For 9 crystals of space group R-3m, the densities of states near the Fermi level were calculated with PBEsol in VASP. The results are given below. Geometries come from a prior relaxation with LDA. Mean atomic masses are taken from the chemical formulas, not from the calculations.

\begin{tabular}{lrr}
\hline
crystal & mean atomic mass (u) & DOS within 0.2 eV of the Fermi level (states/eV per atom) \\
\hline
Hf2CN & 95.75 & 0.2 \\
FeNi & 57.27 & 1.0 \\
Mn3Co4 & 57.22 & 1.6 \\
MnNi & 56.82 & 1.6 \\
NiPd & 82.56 & 1.5 \\
La2ZnGaAg4 & 105.55 & 0.5 \\
Fe3Co4 & 57.61 & 1.6 \\
La2GaAg4Pb & 123.28 & 0.3 \\
La2GaCdAg4 & 111.43 & 0.5 \\
\hline
\end{tabular}

There is an inverse tendency: where the mean atomic mass is higher, the density of states near the Fermi level is usually lower. La2GaCdAg4 is an exception to this: its mean atomic mass is higher than that of Hf2CN (111.43 u against 95.75 u), yet its density of states near the Fermi level is higher (0.5 states/eV per atom against 0.2 states/eV per atom). A close match in mean atomic mass (57.27 u for FeNi, 57.22 u for Mn3Co4) does not carry over to density of states near the Fermi level, which is 1.0 states/eV per atom for FeNi and 1.6 states/eV per atom for Mn3Co4.